Using UPET with PET-OMAD-S, I obtained surface energy and mean nearest-neighbour distance for 7 films that contain lithium. These are listed in the table.

| crystal | crystal structure | film | surface energy (J/m²) | mean nearest-neighbour distance (Å) |
|---|---|---|---|---|
| LiSbTe2(11-20) | R-3m | 4.3 Å | 0.2 | 2.738 |
| LiGaSe2(11-20) | R3m | 10.1 Å | 0.3 | 2.357 |
| LiI(110) | rock salt | 6.4 Å | 0.3 | 2.865 |
| Li2GaPTe(110) | P4/mmm | 10.2 Å | 0.3 | 2.531 |
| Li2CdGe2Sn(11-20) | R3m | 8.9 Å | 0.6 | 2.672 |
| LiMoC2(11-20) | R-3m | 7.7 Å | 1.0 | 1.936 |
| Li2SiO3(110) | Cmc2_1 | 13.7 Å | 1.6 | 1.703 |

The surface energy and the mean nearest-neighbour distance tend to move in opposite directions: a higher surface energy usually comes with a smaller mean nearest-neighbour distance. Li2CdGe2Sn(11-20) and LiGaSe2(11-20) are an exception. Li2CdGe2Sn(11-20) has the higher surface energy (0.6 J/m² against 0.3 J/m²). Yet its mean nearest-neighbour distance is larger, at 2.672 Å against 2.357 Å.